Table of change in volume per atom and distance to the site's neighbours for point defects in crystals that contain arsenic

The table below lists the change in volume per atom and distance to the site's neighbours of 11 point defects in crystals that contain arsenic, all of which I calculated with MACE-MPA-0 in MACE.

| crystal | crystal structure | defect | change in volume (%) | mean distance to neighbours (Å) |
|---|---|---|---|---|
| Al2GaAs3 | C2/m | Pb-doped, cell of 30 atoms | 3.1 | 2.899 |
| Ga3SbAs2 | P3m1 | 16.7% Sn | 4.4 | 2.826 |
| BaAgAs | P6_3/mmc | S-doped, cell of 24 atoms | -0.2 | 2.788 |
| AlInSbAs | Pmm2 | 12.5% Cd | 1.3 | 2.751 |
| AlGa2As3 | P3m1 | Pb-doped, cell of 24 atoms | 2.8 | 2.705 |
| Al2AsP | P-4m2 | Te-doped, cell of 32 atoms | 1.0 | 2.693 |
| Al2In2AsN3 | Pm | Te-doped, cell of 32 atoms | 2.1 | 2.666 |
| Ga2SbAs | P-4m2 | 6.25% Sn, +2.4% biaxial strain in the (001) plane | 0.1 | 2.639 |
| In3Sb2As | Imm2 | 6.67% Zn | -1.8 | 2.623 |
| Nb4AsP3 | C2 | 16.7% O | 0.2 | 2.549 |
| AlGaAsN | P3m1 | 11.1% Zn | -0.8 | 1.984 |

I find the largest change in volume per atom for Ga3SbAs2 with 16.7% Sn and the smallest for In3Sb2As with 6.67% Zn, at 4.4 % and -1.8 % respectively. I see a general tendency for the change in volume per atom to be larger in crystals whose distance to the site's neighbours is larger. The change in volume per atom of S-doped BaAgAs is smaller than that of Te-doped Al2In2AsN3 (-0.2 % against 2.1 %), even though S-doped BaAgAs has the larger distance to the site's neighbours (2.788 Å against 2.666 Å).